For each of 12 point defects in crystals that contain oxygen, the maximum shift of a host atom and maximum gap near the Fermi level were calculated with PBE, using the unnamed code, and are entered in the table.

```
crystal        crystal structure                                              defect  max. shift of a host atom (Å)  max. gap near the Fermi level (eV)
ZrHf2Si4SnO16               Immm   Hf-on-Si antisite (site 2 of 2), cell of 24 atoms                           0.36                               2.568
HfO2                      P2_1/c                   Hf interstitial, cell of 25 atoms                           0.28                               2.285
InGaZnO4                     R3m                    O interstitial, cell of 29 atoms                           0.67                               0.784
LiTaO3                       R3c                   Li interstitial, cell of 41 atoms                           0.49                               3.485
ZnCdGeSnO6                    R3                   Sn interstitial, cell of 41 atoms                           2.90                               1.123
YAlO3                        R32  O vacancy (next to 2 Al and 2 Y), cell of 39 atoms                           0.13                               2.671
SnSiO4                   P-42_1m                        Si vacancy, cell of 23 atoms                           0.21                               1.966
SiO2                      rutile                    H interstitial, cell of 49 atoms                           0.18                               5.021
WMoO6                       P4mm                        Mo vacancy, cell of 31 atoms                           0.88                               0.595
Ba2CaMoO6                   I4/m                   Mo interstitial, cell of 31 atoms                           0.80                               0.982
Si2GeO6                       C2                   Cu interstitial, cell of 55 atoms                           0.12                               1.937
ZrHf3O8                    I-42m   Zr-on-Hf antisite (site 2 of 2), cell of 48 atoms                           0.01                               4.388
```

Where the maximum shift of a host atom is larger, the maximum gap near the Fermi level tends to be smaller. Compare the Li interstitial in LiTaO3 with the Cu interstitial in Si2GeO6: the Li interstitial in LiTaO3 has the larger maximum shift of a host atom (0.49 Å against 0.12 Å) but the larger maximum gap near the Fermi level (3.485 eV against 1.937 eV). Of all entries, the H interstitial in SiO2 shows the largest maximum gap near the Fermi level (5.021 eV) and the Mo vacancy in WMoO6 the smallest (0.595 eV).